# Table of density and formation energy for crystals of three elements

We calculated the density and formation energy of 17 crystals of three elements with PET-OMAD-S+D3(BJ). The calculations were run in UPET 0.3.1, and the results are collected in the table below. The mean atomic mass is not a result of the calculations. It follows directly from the chemical formula.

| crystal | structure | density (g/cm³) | mean atomic mass (u) | formation energy (eV/atom) |
|---|---|---|---|---|
| ZrSi7C8 | Pm | 3.677 | 23.99 | −0.174 |
| YAl5N6 | R32 | 3.964 | 25.65 | −1.424 |
| Sc5Al2N7 | R-3m | 4.432 | 26.91 | −1.974 |
| ZnSiN2 | P3m1 | 4.918 | 30.37 | −0.686 |
| ZrSiC2 | R3m | 4.598 | 35.83 | 0.045 |
| Mg2SeS | Ima2 | 2.818 | 39.91 | −1.328 |
| Zn7Se3S4 | R3m | 4.900 | 58.77 | −0.747 |
| Ga5As2P3 | Imm2 | 4.797 | 59.14 | −0.330 |
| Ga5As3P2 | Imm2 | 5.034 | 63.53 | −0.308 |
| GaIn2P3 | Imm2 | 4.748 | 65.38 | −0.216 |
| WMoS4 | P-6m2 | 6.886 | 68.01 | −1.058 |
| ZnCd3Se4 | P2_1 | 5.799 | 89.81 | −0.506 |
| W5Se4S6 | Cm | 9.032 | 95.16 | −0.838 |
| W4Se5S3 | P3m1 | 9.476 | 102.20 | −0.739 |
| Hg6SeS5 | P-4m2 | 7.956 | 120.23 | −0.215 |
| W2TeSe3 | P-3m1 | 10.227 | 122.03 | −0.422 |
| InAuTe2 | I-42d | 7.431 | 141.75 | −0.037 |

The highest density in the table belongs to W2TeSe3 (10.227 g/cm³). The lowest density belongs to Mg2SeS (2.818 g/cm³). The mean atomic mass and the density tend to go together here. Where the mean atomic mass is higher, the density is mostly higher as well. Mg2SeS and Sc5Al2N7 show an exception. The mean atomic mass is higher for Mg2SeS (39.91 u, against 26.91 u for Sc5Al2N7), yet the density of Mg2SeS is lower: 2.818 g/cm³ against 4.432 g/cm³. The lower density of Mg2SeS compared with Sc5Al2N7, despite its heavier atoms, comes from the space each atom occupies: 23.515 Å³ for Mg2SeS, against 10.083 Å³ for Sc5Al2N7. Averaged over the 4 crystals that contain tungsten, the density is 8.905 g/cm³, compared with 5.006 g/cm³ for the rest.